Here we compare 15 point defects in crystals that contain tungsten. For each, the table gives the density of states near the Fermi level and maximum shift of a host atom. These were calculated with r2SCAN+D3(BJ), using the unnamed plane-wave code.

| crystal | crystal structure | defect | DOS within 0.4 eV of the Fermi level (states/eV per atom) | max. shift of a host atom (Å) |
|---|---|---|---|---|
| NbW3S8 | Pmm2 | Li interstitial, cell of 25 atoms | 0.126 | 0.09 |
| TaWSe3S | P3m1 | Cu interstitial, cell of 25 atoms | 0.252 | 0.08 |
| W3MoTe4S4 | Pm | H interstitial, cell of 25 atoms | 0.258 | 0.25 |
| NbWMo2S8 | Cm | S vacancy (site 1 of 8), cell of 23 atoms | 0.271 | 0.04 |
| TaWMo2S8 | Imm2 | S vacancy (site 2 of 4), cell of 23 atoms | 0.281 | 0.05 |
| Ta2W2TeS7 | P3m1 | S vacancy (site 5 of 7), cell of 35 atoms | 0.293 | 0.55 |
| W2Te3Se | Pm | Se vacancy (site 1 of 2), cell of 23 atoms | 0.300 | 0.14 |
| NbWSe4 | P-6m2 | Nb vacancy, cell of 53 atoms | 0.318 | 0.14 |
| WSiC2 | P3m1 | Si-on-W antisite (site 2 of 3), cell of 48 atoms | 0.320 | 0.16 |
| NbW3Se8 | Pmm2 | Nb-on-W antisite (site 1 of 3), cell of 24 atoms | 0.320 | 0.08 |
| Nb2W2Se3S5 | P3m1 | S-on-Se antisite (site 2 of 3), cell of 48 atoms | 0.337 | 0.08 |
| TaWSeS3 | P3m1 | Cu interstitial, cell of 37 atoms | 0.412 | 0.19 |
| NbWTe4 | – | Te vacancy (next to 1 Nb and 2 W), sheet, cell of 35 atoms | 0.447 | 0.49 |
| NbWSeS3 | Cm | Nb-on-W antisite (next to 3 S and 3 Se), cell of 24 atoms | 0.459 | 0.07 |
| Ta3W4 | R3 | W-on-Ta antisite, cell of 35 atoms | 0.531 | 0.03 |

The range of the density of states near the Fermi level runs from 0.126 states/eV per atom for the Li interstitial in NbW3S8 to 0.531 states/eV per atom for the W-on-Ta antisite in Ta3W4. In this table, knowing the density of states near the Fermi level of a crystal tells us little about its maximum shift of a host atom.